GPAW calculations with r2SCAN+D3(BJ) gave the effective electron mass, minimum direct gap and effective hole mass of the 8 crystals of space group R3m in the table. Structures were relaxed beforehand with PBE+D3(BJ).

```
crystal    electron mass (mₑ)  minimum direct gap (eV)  hole mass (mₑ)
LiBiNF                    0.7                    2.040           1.378
LiAsNF                    0.6                    2.782           1.462
HgPbSe2                   0.6                    0.847           0.487
GaS                       0.4                    2.136           0.424
HgPbTe2                   0.3                    0.796           0.351
ZnSiN2                    0.3                    1.128           0.677
HgPbS2                    0.2                    1.416           0.481
BiSbTeSe2                 0.1                    0.555           0.120
```

Of all entries, LiAsNF reaches the largest minimum direct gap, 2.782 eV, while BiSbTeSe2 has the smallest minimum direct gap, 0.555 eV. In this table, a larger minimum direct gap usually comes with a larger effective hole mass.

Not every pair fits. Although the minimum direct gap of GaS is larger than that of ZnSiN2 (2.136 eV, 1.128 eV), its effective hole mass, 0.424 mₑ, is smaller than the 0.677 mₑ of ZnSiN2. The series HgPbS2 1.416 eV, HgPbSe2 0.847 eV, HgPbTe2 0.796 eV shows the minimum direct gap decreasing steadily as the changing element moves down its group. Mean minimum direct gap: 1.983 eV for the 3 crystals that contain nitrogen, 1.150 eV for the remaining ones.